Calculated values of the mean nearest-neighbour distance and minimum direct gap are reported for 8 sheets that contain tellurium. GPAW 26.7.0 was used throughout, with PBEsol as the method.

```
crystal,mean nearest-neighbour distance (Å),minimum direct gap (eV)
PtTeSe,2.5776,1.21
Sn3TeSeS4,2.6132,1.23
GaAsTeSe2,2.6147,1.15
W2Te3Se,2.6737,1.25
Pt2SnTe6,2.6959,0.66
Bi2As2Te5Se,2.8005,0.94
BiAsTe2Se,2.8374,0.86
Pb2TeSe,2.8857,0.91
```

The smallest mean nearest-neighbour distance is obtained for PtTeSe, with 2.5776 Å, and the largest for Pb2TeSe, with 2.8857 Å. In most cases, the mean nearest-neighbour distance is smaller where the minimum direct gap is larger. Contrary to this tendency, W2Te3Se has a larger minimum direct gap than PtTeSe (1.25 eV against 1.21 eV), while its mean nearest-neighbour distance is larger (2.6737 Å against 2.5776 Å).